A table of crystals of three elements with their density, mean nearest-neighbour distance and band gap

In this exercise we examine 9 crystals of three elements. The table reports their density, mean nearest-neighbour distance and band gap, each calculated with rev-vdW-DF2 as implemented in CP2K 2026.2.

| crystal | structure | density (g/cm³) | mean nearest-neighbour distance (Å) | band gap (eV) |
|---|---|---|---|---|
| ZrHfCl8 | P2 | 3.4 | 2.390 | 3.49 |
| ZnCdSe2 | P3m1 | 5.3 | 2.536 | 0.47 |
| Zr2Se3S | Cm | 5.0 | 2.638 | 0.31 |
| ZnSnN2 | Pna2_1 | 6.3 | 2.070 | 0.19 |
| CdHgS2 | Cm | 5.9 | 2.569 | 0.18 |
| Re2N3F3 | C2 | 7.8 | 1.853 | 0.00 |
| SnTeS | P3m1 | 5.5 | 2.798 | 0.00 |
| BaRh2As2 | I4/mmm | 7.5 | 2.672 | 0.00 |
| NbWS4 | P-6m2 | 6.0 | 2.452 | 0.00 |

A higher density is generally accompanied by a smaller band gap in this table. Consider, as a counterexample, ZnSnN2 and SnTeS. The density is 6.3 g/cm³ for ZnSnN2 and 5.5 g/cm³ for SnTeS, whereas the band gap is 0.19 eV and 0.00 eV, so the band gap of ZnSnN2 is larger despite its higher density.